# Calculated change in volume per atom and distance to the site's neighbours of point defects in crystals that contain oxygen

The table lists the change in volume per atom and distance to the site's neighbours of 12 point defects in crystals that contain oxygen. All values were calculated with PBEsol in VASP 6.6.1.

| crystal | crystal structure | defect | change in volume (%) | mean distance to neighbours (Å) |
|---|---|---|---|---|
| MgSiO3 | C2/c | 8.33% N | 1.36 | 1.689 |
| Li3MnO2F2 | Cmmm | Ni-doped, cell of 32 atoms | -1.27 | 1.880 |
| HfTiO4 | Pmc2_1 | Ta-doped, cell of 24 atoms | 0.54 | 1.922 |
| ZrTi3O8 | Cmmm | Pd-doped, cell of 24 atoms | 0.33 | 1.996 |
| ZrRuPb2O6 | I4mm | 4.17% N | 0.22 | 2.004 |
| LuAl3O6 | R3 | Ge-doped, cell of 40 atoms | 1.29 | 2.076 |
| Li8HfO6 | R-3 | 8.33% N | 1.44 | 2.105 |
| ZnSiH2O4 | Pm | Sb-doped, cell of 32 atoms | 7.93 | 2.136 |
| In2O3 | R-3c | 16.7% N | 1.64 | 2.230 |
| CoNiO2 | R-3m | 12.5% F | 3.87 | 2.242 |
| BaSrTi2O6 | Cm | 8.33% P | 10.65 | 2.362 |
| SnO2 | P4_2/mnm | Cl-doped, −0.8% biaxial strain in the (001) plane, cell of 24 atoms | 3.88 | 2.422 |

The distance to the site's neighbours and the change in volume per atom tend to rise together. A larger distance to the site's neighbours usually goes with a larger change in volume per atom. ZrRuPb2O6 with 4.17% N and MgSiO3 with 8.33% N break the pattern. The distance to the site's neighbours is 2.004 Å for ZrRuPb2O6 with 4.17% N and 1.689 Å for MgSiO3 with 8.33% N. The change in volume per atom is 0.22 % for ZrRuPb2O6 with 4.17% N and 1.36 % for MgSiO3 with 8.33% N, so that of ZrRuPb2O6 with 4.17% N is smaller. CoNiO2 with 12.5% F likewise goes against the tendency when set beside Sb-doped ZnSiH2O4. Its distance to the site's neighbours of 2.242 Å exceeds the 2.136 Å of Sb-doped ZnSiH2O4. However, the change in volume per atom of CoNiO2 with 12.5% F is smaller: 3.87 %, against 7.93 % for Sb-doped ZnSiH2O4.